This section reports calculated values of the minimum optical phonon frequency and band gap for 9 crystals of three elements. All calculations were carried out in Quantum ESPRESSO 7.5 at the PBE level.

| crystal | min. optical phonon at Γ (cm⁻¹) | band gap (eV) |
|---|---|---|
| Al2NiRu (P4/mmm) | 158.2 | 0.00 |
| LiAsF6 (R-3) | 66.7 | 4.74 |
| NiIrSi (half-Heusler) | 183.2 | 0.00 |
| V2CN (P4/mmm) | 201.4 | 0.00 |
| Na3NbO8 (I-42m) | −52.8 | 2.77 |
| NbNO (I4_1md) | 71.4 | 1.14 |
| PdPtSi (half-Heusler) | 171.9 | 0.00 |
| BiSbO4 (Cmmm) | 79.8 | 0.82 |
| KZnP (P6_3/mmc) | 55.6 | 0.88 |

As a rule, though not without exceptions, a larger band gap is accompanied by a lower minimum optical phonon frequency. A counterexample is provided by LiAsF6 and Na3NbO8. The former has the larger band gap, 4.74 eV as opposed to 2.77 eV, but the higher minimum optical phonon frequency, 66.7 cm⁻¹ as opposed to −52.8 cm⁻¹.

It should be understood that the negative values in the phonon table stand for imaginary frequencies, and that these indicate an instability of the structure in this form.